**Formation energy and effective hole mass for a set of crystals that contain indium**

For 17 crystals that contain indium, the formation energy and effective hole mass were calculated with r2SCAN, using VASP, and are collected in the table that follows.

| crystal | structure | formation energy (eV/atom) | hole mass (mₑ) |
|---|---|---|---|
| Sc3In3WO12 | R3 | -2.76 | 1.91 |
| ScAlIn2O6 | Cm | -2.59 | 3.46 |
| NbInO4 | Cmmm | -2.50 | 1.92 |
| In2SnF6 | Fm-3m | -2.30 | 2.01 |
| Y2Sc5InN8 | Pm | -1.84 | 0.48 |
| YSc3InN5 | Imm2 | -1.68 | 0.46 |
| CsInCl2 | Cmcm | -1.54 | 0.64 |
| CaMgInAgSe4 | I-4 | -1.12 | 0.74 |
| CsInS2 | R-3m | -1.07 | 0.74 |
| In2Cu2TeS3 | C2 | -0.55 | 0.27 |
| KIn3Sb2Te2 | P-4m2 | -0.50 | 0.51 |
| InAlN2 | P-6m2 | -0.50 | 0.60 |
| Ga4In4As7P | Pm | -0.40 | 0.08 |
| Ga2In4As3P3 | P1 | -0.39 | 0.12 |
| In8AsP7 | Cm | -0.37 | 0.15 |
| Ga3In5Te8 | C2 | -0.36 | 0.28 |
| AlGaInSb3 | Cc | -0.24 | 0.10 |

On the whole, crystals with a larger effective hole mass have a lower formation energy. One exception is CsInS2. Its effective hole mass of 0.74 mₑ exceeds the 0.48 mₑ of Y2Sc5InN8, while its formation energy, at -1.07 eV/atom, is higher than that of Y2Sc5InN8, at -1.84 eV/atom. A second exception is found in InAlN2 and YSc3InN5: InAlN2 has the larger effective hole mass (0.60 mₑ against 0.46 mₑ), yet its formation energy of -0.50 eV/atom is higher than that of YSc3InN5, which is -1.68 eV/atom.